# Crystals that contain strontium: computed densities of states near the Fermi level

Below are 13 crystals that contain strontium with their densities of states near the Fermi level. The values were calculated with LDA, using VASP. The structures used here were relaxed beforehand with r2SCAN. For completeness: the mean atomic mass is derived from the formula alone.

```json
[
  {"crystal": "Sr2InPd2 (C2/c)", "mean atomic mass (u)": 101, "DOS within 0.2 eV of the Fermi level (states/eV per atom)": 0.436},
  {"crystal": "SrCu2Sb2 (P4/nmm)", "mean atomic mass (u)": 92, "DOS within 0.2 eV of the Fermi level (states/eV per atom)": 0.327},
  {"crystal": "SrPd2As2 (I4/mmm)", "mean atomic mass (u)": 90, "DOS within 0.2 eV of the Fermi level (states/eV per atom)": 0.394},
  {"crystal": "SrPd2Ge2 (I4/mmm)", "mean atomic mass (u)": 89, "DOS within 0.2 eV of the Fermi level (states/eV per atom)": 0.560},
  {"crystal": "Sr2AlPd2 (Fdd2)", "mean atomic mass (u)": 83, "DOS within 0.2 eV of the Fermi level (states/eV per atom)": 0.548},
  {"crystal": "Sr2Ti2Bi2OF2 (I4/mmm)", "mean atomic mass (u)": 83, "DOS within 0.2 eV of the Fermi level (states/eV per atom)": 0.398},
  {"crystal": "SrGa3Pd (Cmcm)", "mean atomic mass (u)": 81, "DOS within 0.2 eV of the Fermi level (states/eV per atom)": 0.316},
  {"crystal": "SrPd2P2 (I4/mmm)", "mean atomic mass (u)": 72, "DOS within 0.2 eV of the Fermi level (states/eV per atom)": 0.380},
  {"crystal": "BaSrCuP2 (Cmc2_1)", "mean atomic mass (u)": 70, "DOS within 0.2 eV of the Fermi level (states/eV per atom)": 0.612},
  {"crystal": "Sr2HfTaO6 (I4/m)", "mean atomic mass (u)": 63, "DOS within 0.2 eV of the Fermi level (states/eV per atom)": 0.213},
  {"crystal": "Sr2Ti2As2OF2 (I4/mmm)", "mean atomic mass (u)": 53, "DOS within 0.2 eV of the Fermi level (states/eV per atom)": 0.431},
  {"crystal": "Sr2CrO4 (I4/mmm)", "mean atomic mass (u)": 42, "DOS within 0.2 eV of the Fermi level (states/eV per atom)": 0.392},
  {"crystal": "SrYFe2O5 (P4/mmm)", "mean atomic mass (u)": 41, "DOS within 0.2 eV of the Fermi level (states/eV per atom)": 0.493}
]
```

Of the crystals in the table, BaSrCuP2 has the highest density of states near the Fermi level, 0.612 states/eV per atom, and Sr2HfTaO6 the lowest density of states near the Fermi level, 0.213 states/eV per atom. I see no clear link between the mean atomic mass and the density of states near the Fermi level here. With mean atomic masses of 90 u and 89 u, SrPd2As2 and SrPd2Ge2 are close in mean atomic mass, yet their densities of states near the Fermi level of 0.394 states/eV per atom and 0.560 states/eV per atom are not. These results say nothing about whether every crystal here can be made, and some exist only on paper.